For 13 crystals of space group Fmmm that contain niobium I calculated the density and volume per atom with PET-OMat-S, running the calculations in UPET. The table lists the results. Note on the mean atomic mass: it is derived from the formula, not from the calculations.

```
crystal     mean atomic mass (u)  density (g/cm³)  volume per atom (Å³)
NbW6                         171            17.27                 16.42
NbW4                         166            16.64                 16.53
NbW2                         154            15.19                 16.78
TaNb2                        122            11.10                 18.29
Hf2Nb3                       127            10.69                 19.75
HfNbC2                        74            10.28                 11.93
Nb6W                         106             9.80                 17.95
NbMo2                         95             9.52                 16.55
NbFeB                         53             7.68                 11.50
Ti3NbMn4                      57             6.98                 13.57
Ta2NbAl9                      58             6.03                 16.01
Ti6TaNbSi8                    49             5.42                 15.05
Nb3Al7Ni2                     49             5.24                 15.45
```

On the whole, a larger volume per atom goes with a higher mean atomic mass in this table. TaNb2 has a larger volume per atom than NbW6 (18.29 Å³ against 16.42 Å³), yet its mean atomic mass is lower (122 u against 171 u). NbW6 and NbMo2 have nearly the same volume per atom (16.42 Å³ and 16.55 Å³), but clearly different mean atomic mass: 171 u against 95 u.